### Change in volume per atom, distance to the site's neighbours and density of states near the Fermi level across point defects in crystals that contain niobium

r2SCAN calculations in VASP 6.6.1 gave the change in volume per atom, distance to the site's neighbours and density of states near the Fermi level listed here for 16 point defects in crystals that contain niobium.

| crystal | crystal structure | defect | change in volume (%) | mean distance to neighbours (Å) | DOS within 0.4 eV of the Fermi level (states/eV per atom) |
|---|---|---|---|---|---|
| NbRh3 | Cu3Au type | 16.7% Pd | 0.898 | 2.74 | 0.613 |
| Nb3Ga | Pm-3n | Sb-doped, cell of 32 atoms | 1.026 | 2.96 | 1.160 |
| TaNbC2 | R-3m | Sc-doped, cell of 32 atoms | 0.396 | 2.27 | 0.319 |
| TaNb3N4 | Pmm2 | 16.7% V | -2.214 | 2.17 | 0.211 |
| ZrNbC2 | R-3m | Ti-doped, cell of 28 atoms | -0.477 | 2.24 | 0.280 |
| Nb3Ir | Pm-3n | 12.5% Pt | 0.179 | 2.90 | 0.731 |
| Nb2WMo | P2/m | 25% Sc | 1.632 | 2.83 | 0.892 |
| NbPb2 | P6_222 | 16.7% Mo | -0.695 | 3.13 | 0.583 |
| NbN | NiAs type | Sb-doped, cell of 36 atoms | 1.747 | 2.38 | 0.223 |
| Nb | bcc | Pb-doped, cell of 32 atoms | 0.854 | 2.95 | 1.231 |
| Nb4AlRuC2 | P-3m1 | 8.33% B | 0.298 | 2.22 | 0.473 |
| Ta3Nb2C5 | C2/m | 16.7% Hf | 0.943 | 2.26 | 0.315 |
| Nb2Cd3P4 | P-43m | Ag-doped, cell of 36 atoms | -0.519 | 2.46 | 0.547 |
| Nb3Ge | Pm-3n | 25% Ga | 0.179 | 2.89 | 1.084 |
| TiNbAl6 | P4/mmm | Zn-doped, cell of 32 atoms | 0.029 | 2.82 | 0.334 |
| ScNbSi | Fmmm | 8.33% Al | 0.688 | 2.74 | 0.589 |

Where the density of states near the Fermi level is higher, the distance to the site's neighbours is usually larger too. Nb2WMo with 25% Sc goes against this: its density of states near the Fermi level is higher than that of NbPb2 with 16.7% Mo (0.892 states/eV per atom against 0.583 states/eV per atom), yet its distance to the site's neighbours is smaller (2.83 Å against 3.13 Å). At 1.231 states/eV per atom, the density of states near the Fermi level of Pb-doped Nb is the highest in the table. At 0.211 states/eV per atom, that of TaNb3N4 with 16.7% V is the lowest.